Crystals that contain silicon: Fermi velocities

For 8 crystals that contain silicon, the Fermi velocities were calculated with PW91 using PySCF 2.15.1, and the results are collected in the table below. Structural relaxation was done beforehand, with PBEsol. The mean atomic mass needs no calculation, since it follows from the formula alone.

| crystal | structure | mean Fermi velocity (×10⁵ m/s) | mean atomic mass (u) |
|---|---|---|---|
| WMoSi2 | P-3m1 | 3.31 | 84.0 |
| CoSi2 | fluorite | 7.49 | 38.4 |
| SiPbBi2 | R3m | 6.34 | 163.3 |
| SiPbSb2 | R3m | 6.71 | 119.7 |
| SiPbAs2 | R3m | 7.12 | 96.3 |
| SiGe | NiAs type | 11.23 | 50.4 |
| NiSi2 | fluorite | 6.76 | 38.3 |
| NiSi2 | I4/mmm | 6.26 | 38.3 |

Of the crystals in the table, SiGe has the highest Fermi velocity (11.23 ×10⁵ m/s) and WMoSi2 the lowest Fermi velocity (3.31 ×10⁵ m/s). The Fermi velocity and the mean atomic mass do not appear to be related in any clear way for these crystals. SiPbBi2 and NiSi2 (I4/mmm) have nearly the same Fermi velocity (6.34 ×10⁵ m/s and 6.26 ×10⁵ m/s), but clearly different values of mean atomic mass: 163.3 u and 38.3 u. The series SiPbAs2 7.12 ×10⁵ m/s, SiPbSb2 6.71 ×10⁵ m/s, SiPbBi2 6.34 ×10⁵ m/s differs in one element only, taken successively down its group. Along it, the Fermi velocity falls each time.